Point defects in crystals that contain copper: density of states near the Fermi level and defect formation energy

The table below lists the density of states near the Fermi level and defect formation energy of 8 point defects in crystals that contain copper, all calculated with PBE in VASP 6.6.1.

```json
[
  {"crystal": "CuAu6", "crystal structure": "R-3m", "defect": "Au-on-Cu antisite, cell of 28 atoms", "DOS within 0.4 eV of the Fermi level (states/eV per atom)": 0.287, "defect formation energy (eV)": 0.05},
  {"crystal": "Cu2AuSn", "crystal structure": "Amm2", "defect": "Au vacancy, cell of 31 atoms", "DOS within 0.4 eV of the Fermi level (states/eV per atom)": 0.318, "defect formation energy (eV)": 0.21},
  {"crystal": "Cu4O3", "crystal structure": "I4_1/amd", "defect": "O vacancy (site 1 of 2), cell of 27 atoms", "DOS within 0.4 eV of the Fermi level (states/eV per atom)": 0.465, "defect formation energy (eV)": 0.81},
  {"crystal": "AlCu", "crystal structure": "C2/m", "defect": "Cu-on-Al antisite (next to 5 Al and 6 Cu), cell of 30 atoms", "DOS within 0.4 eV of the Fermi level (states/eV per atom)": 0.220, "defect formation energy (eV)": 0.81},
  {"crystal": "SrCuSb", "crystal structure": "P6_3/mmc", "defect": "Sb-on-Cu antisite, cell of 24 atoms", "DOS within 0.4 eV of the Fermi level (states/eV per atom)": 0.185, "defect formation energy (eV)": 1.03},
  {"crystal": "CuS", "crystal structure": "P6_3/mmc", "defect": "S vacancy (4-fold site), cell of 35 atoms", "DOS within 0.4 eV of the Fermi level (states/eV per atom)": 0.399, "defect formation energy (eV)": 1.43},
  {"crystal": "MgZrCu2C2", "crystal structure": "P4/mmm", "defect": "Mg-on-Zr antisite, cell of 24 atoms", "DOS within 0.4 eV of the Fermi level (states/eV per atom)": 0.435, "defect formation energy (eV)": 2.24},
  {"crystal": "MgCuAs", "crystal structure": "P4/nmm", "defect": "As interstitial, cell of 25 atoms", "DOS within 0.4 eV of the Fermi level (states/eV per atom)": 0.133, "defect formation energy (eV)": 2.98}
]
```

Of the crystals in the table, the O vacancy in Cu4O3 has the highest density of states near the Fermi level, at 0.465 states/eV per atom, and the As interstitial in MgCuAs has the lowest density of states near the Fermi level, at 0.133 states/eV per atom. Knowing the density of states near the Fermi level of a crystal here tells us little about its defect formation energy. Throughout, the defects carry no charge, and the atoms added or removed are exchanged with the pure elements.